Table of mean nearest-neighbour distance and density: crystals with the Heusler structure

The table lists 6 crystals with the Heusler structure with their mean nearest-neighbour distance and density, all calculated with rMS-RPBEl in VASP.

| crystal | mean nearest-neighbour distance (Å) | density (g/cm³) |
|---|---|---|
| LiCo2Si | 2.3505 | 6.3 |
| ScInCu2 | 2.7675 | 7.3 |
| YInCu2 | 2.8649 | 7.6 |
| NbCo2Ag | 2.5950 | 9.8 |
| HfInCu2 | 2.7495 | 10.9 |
| LiIr2Si | 2.4970 | 14.5 |

Sorted by density, the crystals show no clear pattern in their mean nearest-neighbour distances.